This table gives the Young's modulus and density of 9 crystals that contain gold. Every value was computed with MACE-MPA-0 using MACE.

```
crystal               Young's modulus (GPa)  density (g/cm³)
CoAgAu2Sn4 (P2/m)                     64.08             9.80
Ga3In5Au4 (P-43m)                     38.97             9.36
Cu3AuO2 (R-3m)                        13.40             8.14
Al2Au (antifluorite)                 125.39             7.49
Cr2FeAuO4 (C2/m)                     121.37             7.21
KEuAl2Au2 (Cm)                        42.18             7.20
AlAuSe2 (P3m1)                        20.95             6.21
Cr4InAuSe8 (F-43m)                    49.52             6.04
Al12Ag3Au (Im-3m)                     25.13             5.29
```

- Between density and Young's modulus, the table shows no evident link.
- Cr2FeAuO4 and KEuAl2Au2 have nearly the same density (7.21 g/cm³ and 7.20 g/cm³) but clearly different Young's modulus: 121.37 GPa against 42.18 GPa.
- Among all entries, CoAgAu2Sn4 shows the highest density (9.80 g/cm³) and Al12Ag3Au the lowest (5.29 g/cm³).
- The 4 crystals that contain aluminium have a mean density of 6.55 g/cm³, the others one of 8.11 g/cm³.